The following table holds calculated maximum shift of a host atom and defect formation energy for 14 point defects in crystals that contain barium. We run all calculations with SevenNet-l3i5+D3(BJ) in SevenNet.

```
crystal,crystal structure,defect,max. shift of a host atom (Å),defect formation energy (eV)
BaPbF6,R-3m,"Pb interstitial, +1.6% biaxial strain in the (0001) plane, cell of 25 atoms",2.441,-2.12
Ba2HfTiO6,Pmm2,"Hf-on-Ti antisite, cell of 40 atoms",0.128,-1.40
BaPt2S3,P4_12_12,"Li interstitial, cell of 25 atoms",0.529,-0.91
BaSrPI,R3m,"Sr-on-Ba antisite, cell of 28 atoms",0.134,0.09
BaZrO3,cubic perovskite,"Li interstitial, cell of 41 atoms",0.335,0.58
Ba3Sr2Ta2Nb2O15,P3m1,"Nb interstitial, cell of 25 atoms",0.362,2.29
BaIF,P4/nmm,"I vacancy, cell of 23 atoms",0.107,2.40
BaClF,P4/nmm,"Cl vacancy, cell of 23 atoms",0.057,3.65
BaCuB2O5,C2,"O vacancy (site 1 of 3), cell of 26 atoms",0.780,5.07
BaSrTi2O6,R3m,"O vacancy (5-fold site), cell of 29 atoms",0.262,5.18
BaSrF4,R-3m,"F vacancy (4-fold site), cell of 23 atoms",0.105,6.21
BaF2,fluorite,"Ba vacancy, cell of 23 atoms",0.279,12.53
Ba4Ti2PtO10,Cmce,"Ti vacancy, cell of 33 atoms",0.418,12.56
Ba2TaAlO6,P4/mmm,"Ta vacancy, cell of 39 atoms",0.444,14.47
```

The defect formation energy does not follow the maximum shift of a host atom in any clear way here. The maximum shift of a host atom ranges from 0.057 Å for the Cl vacancy in BaClF to 2.441 Å for the Pb interstitial in BaPbF6.

We treat the defects as neutral and compute their energies for atom exchange with the pure elements.